This entry collects the density of states near the Fermi level and formation energy of 10 crystals of space group Amm2. The values are results of PBEsol calculations performed with CP2K. The column of mean atomic mass is derived from the chemical formulae rather than from the calculations. Whether each of these crystals can actually be prepared is not established by such calculations. Some are known only as theoretical structures.

| crystal | DOS within 0.2 eV of the Fermi level (states/eV per atom) | mean atomic mass (u) | formation energy (eV/atom) |
|---|---|---|---|
| ScVPt2 | 0.795 | 121.5 | -0.752 |
| Li2Ta2P3Cl3 | 0.356 | 57.5 | -0.652 |
| NiPdSi | 0.254 | 64.4 | -0.592 |
| TaW2N3 | 0.440 | 98.4 | -0.753 |
| TaNbW2Mo2 | 0.473 | 138.9 | -0.072 |
| Hf2Ga3Au3 | 0.503 | 144.6 | -0.443 |
| BaCdSi2 | 0.425 | 76.5 | -0.100 |
| ScTaPt2 | 0.624 | 154.0 | -0.907 |
| ScNbPt2 | 0.655 | 132.0 | -0.877 |
| VMoSi3Ge | 0.367 | 50.6 | -0.447 |

- The highest density of states near the Fermi level in the table belongs to ScVPt2 (0.795 states/eV per atom). The lowest is that of NiPdSi (0.254 states/eV per atom).
- As a rule, the mean atomic mass and the density of states near the Fermi level rise together in this table, although individual crystals may depart from this.
- Compare Hf2Ga3Au3 and ScVPt2: the mean atomic mass is higher for Hf2Ga3Au3 (144.6 u against 121.5 u), whereas the density of states near the Fermi level of Hf2Ga3Au3 is lower (0.503 states/eV per atom against 0.795 states/eV per atom). This does not follow the tendency.
- Taking separately the 3 crystals that contain platinum, one obtains a mean density of states near the Fermi level of 0.691 states/eV per atom. The remaining crystals give 0.403 states/eV per atom.